I calculated the defect formation energy, maximum shift of a host atom and density of states near the Fermi level of 15 oxygen vacancies in crystals that contain oxygen with PBEsol in the unnamed code, and the table below lists the results.

```
crystal	crystal structure	defect	defect formation energy (eV)	max. shift of a host atom (Å)	DOS within 0.4 eV of the Fermi level (states/eV per atom)
Sc3InO	Pm-3m	O vacancy, cell of 34 atoms	6.76	0.0	0.75
BaSrTa2O6	P4/mmm	O vacancy (site 3 of 3), cell of 29 atoms	6.42	0.0	0.24
Ba2NaTa3O9	P-3m1	O vacancy (5-fold site), cell of 29 atoms	6.72	0.0	0.26
NaTiO2	R3m	O vacancy (3-fold site), cell of 27 atoms	5.92	0.0	0.44
LiTiO2	R-3m	O vacancy, cell of 27 atoms	5.83	0.1	0.38
Ba2TiRuO6	P4/mmm	O vacancy (next to 2 Ru), cell of 29 atoms	3.83	0.1	0.37
Ca3InO	Pm-3m	O vacancy, cell of 34 atoms	6.32	0.1	0.61
HfTi2WO8	Pmm2	O vacancy (next to 1 Hf and 2 Ti), cell of 23 atoms	5.69	0.1	0.21
IrBiO4	C2/c	O vacancy (2-fold site), cell of 35 atoms	3.28	0.2	0.56
RhIrO4	Cmmm	O vacancy (next to 2 Ir and 1 Rh), cell of 23 atoms	3.29	0.2	0.47
BaIr2O6	P-31m	O vacancy, cell of 26 atoms	2.85	0.2	0.61
Mg2BiO4	spinel	O vacancy, cell of 27 atoms	1.25	0.2	0.20
MnCrO4	Cmmm	O vacancy (next to 1 Cr and 2 Mn), cell of 23 atoms	3.17	0.3	0.44
KLaTaFeO6	P4mm	O vacancy (site 2 of 4), cell of 29 atoms	4.44	0.4	0.27
TiIr2WO8	Immm	O vacancy (next to 1 Ir, 1 Ti and 1 W), cell of 23 atoms	3.83	0.6	0.23
```

Of all entries, the O vacancy in Sc3InO comes out with the highest density of states near the Fermi level (0.75 states/eV per atom), while the O vacancy in Mg2BiO4 has the lowest (0.20 states/eV per atom). Knowing the density of states near the Fermi level of a crystal in this table tells me little about its maximum shift of a host atom. The 3 crystals that contain tantalum have a mean density of states near the Fermi level of 0.26 states/eV per atom, the others one of 0.44 states/eV per atom. The defects are neutral, and their energies are for atoms exchanged with the pure elements.